## Density, formation energy and lattice parameter a in a set of crystals with the spinel structure that contain oxygen

Here we look at 16 crystals with the spinel structure that contain oxygen. Their density, formation energy and lattice parameter a were calculated with PBEsol, using VASP 6.6.1, and are given in the table.

| crystal | density (g/cm³) | formation energy (eV/atom) | a (Å) |
|---|---|---|---|
| LiTi2O4 | 3.792 | -2.9714 | 8.3583 |
| NaTi2O4 | 3.797 | -2.8473 | 8.6147 |
| Rb2MoO4 | 4.065 | -2.1053 | 10.2643 |
| Zn2SiO4 | 5.446 | -2.0143 | 8.1611 |
| MnCr2O4 | 5.055 | -1.8638 | 8.3675 |
| Cd2SiO4 | 6.372 | -1.7869 | 8.7094 |
| NaMo2O4 | 5.443 | -1.6409 | 8.7966 |
| ZnIn2O4 | 6.689 | -1.5987 | 8.9337 |
| AlCo2O4 | 5.128 | -1.5956 | 8.1484 |
| Zn2GeO4 | 6.112 | -1.5913 | 8.3451 |
| Ga2CuO4 | 6.120 | -1.5174 | 8.3375 |
| Zn2SnO4 | 6.433 | -1.4984 | 8.6506 |
| ZnFe2O4 | 5.551 | -1.2670 | 8.3246 |
| MnNi2O4 | 5.846 | -1.0428 | 8.1281 |
| CoRh2O4 | 7.296 | -0.7863 | 8.4277 |
| CuRh2O4 | 7.284 | -0.7614 | 8.4713 |

When we compare the density with the formation energy, we see that a higher density usually comes with a higher formation energy. One case that goes against this is ZnIn2O4 compared with ZnFe2O4. With a density of 6.689 g/cm³ against 5.551 g/cm³, ZnIn2O4 has the higher density, but its formation energy of -1.5987 eV/atom is lower than the -1.2670 eV/atom of ZnFe2O4.